# Calculated shear modulus and longitudinal speed of sound of crystals of two elements

The table lists the shear modulus and longitudinal speed of sound of 13 crystals of two elements, calculated with vdW-DF-cx in VASP.

| crystal | structure | shear modulus (GPa) | longitudinal speed of sound (km/s) |
|---|---|---|---|
| NbC | rock salt | 205 | 8.7 |
| MoSb | CsCl type | 95 | 5.5 |
| GaN | zinc blende | 105 | 7.3 |
| GaP | zinc blende | 52 | 6.1 |
| BaAl2 | cubic Laves | 33 | 4.6 |
| VC | rock salt | 224 | 10.3 |
| LaIn3 | Cu3Au type | 33 | 3.6 |
| LaAl2 | cubic Laves | 48 | 5.3 |
| FeMo | CsCl type | 58 | 5.8 |
| SnC7 | P-43m | 192 | 10.1 |
| GaAs | zinc blende | 42 | 4.8 |
| NaIn3 | Cu3Au type | 14 | 2.9 |
| GaSb | zinc blende | 29 | 4.0 |

In general, the longitudinal speed of sound is higher where the shear modulus is higher, although the trend is not strict. MoSb and GaP run against this tendency. The shear modulus of MoSb is higher (95 GPa against 52 GPa), yet its longitudinal speed of sound is lower (5.5 km/s against 6.1 km/s). Of all entries, the longitudinal speed of sound is highest for VC, at 10.3 km/s, and lowest for NaIn3, at 2.9 km/s.